Here we compare 12 point defects in crystals that contain sulfur in terms of their maximum atomic spin moment, distance to the site's neighbours, substitution energy and change in volume per atom. The values were computed with rev-vdW-DF2, using VASP.

```
crystal  crystal structure                      defect  max. spin moment of an atom (μB)  mean distance to neighbours (Å)  substitution energy (eV)  change in volume (%)
TiPtS4               P-3m1  Fe-doped, cell of 24 atoms                               1.4                             2.35                       3.6                 -2.66
WMo3S8                Imm2  Fe-doped, cell of 24 atoms                               1.7                             2.34                       2.8                 -0.63
WMoSeS3                 Cm  Fe-doped, cell of 24 atoms                               1.7                             2.36                       2.7                 -0.52
TiMoS4               P-6m2  Fe-doped, cell of 24 atoms                               0.9                             2.32                       2.7                 -1.04
WSeS                 P-6m2  Fe-doped, cell of 24 atoms                               1.8                             2.36                       2.6                 -0.53
VMoS4                P-6m2  Al-doped, cell of 24 atoms                               0.8                             2.41                       2.2                  1.63
HfVS4                P-3m1  Fe-doped, cell of 24 atoms                               2.1                             2.35                       1.9                 -0.64
GeSnS4               P-3m1   P-doped, cell of 24 atoms                               0.2                             2.44                       1.8                 -1.15
HfTiS4                P3m1   V-doped, cell of 24 atoms                               0.9                             2.41                       1.7                 -0.94
NbSnS4                P3m1  Cr-doped, cell of 24 atoms                               2.6                             2.44                       1.4                 -0.16
PtSnS4                P3m1  Cr-doped, cell of 24 atoms                               2.6                             2.41                       0.1                 -1.73
SnS2             CdI2 type   V-doped, cell of 27 atoms                               1.0                             2.42                      -0.5                 -2.28
```

On the whole, the substitution energy is lower in crystals whose distance to the site's neighbours is larger, although not in every case. Compare P-doped GeSnS4 with Cr-doped PtSnS4. Although P-doped GeSnS4 has the larger distance to the site's neighbours (2.44 Å versus 2.41 Å), its substitution energy of 1.8 eV is higher than that of Cr-doped PtSnS4, which is 0.1 eV. A useful split is between the 4 crystals that contain tin and the others. The mean substitution energy is 0.7 eV for the former and 2.5 eV for the latter. In this set, no crystal exceeds Fe-doped TiPtS4 in substitution energy (3.6 eV), and none falls below V-doped SnS2 (-0.5 eV).